## Calculated values of effective hole mass, electron affinity and effective electron mass for sheets that contain lead

Calculations with PBE, performed in VASP, yield the effective hole mass, electron affinity and effective electron mass of the 6 sheets that contain lead listed below.

| crystal | hole mass (mₑ) | electron affinity (eV) | electron mass (mₑ) |
|---|---|---|---|
| PbBr2 | 2.32 | 4.27 | 0.35 |
| PbCl2 | 1.93 | 4.27 | 0.45 |
| PbI2 | 1.34 | 3.96 | 0.28 |
| Ge6Pb2Se5S3 | 0.30 | 3.80 | 0.33 |
| PbS | 0.18 | 2.83 | 0.16 |
| Pb2SeS | 0.16 | 3.07 | 0.15 |

Crystals with a larger effective electron mass tend to have a larger effective hole mass as well. An exception is PbCl2 compared with PbBr2. Although PbCl2 has the larger effective electron mass, 0.45 mₑ against 0.35 mₑ, its effective hole mass of 1.93 mₑ is smaller than the 2.32 mₑ of PbBr2. The largest effective electron mass in the table belongs to PbCl2, with 0.45 mₑ, and the smallest to Pb2SeS, with 0.15 mₑ. A mean effective electron mass of 0.21 mₑ is found for the 3 crystals that contain sulfur, and one of 0.36 mₑ for the rest.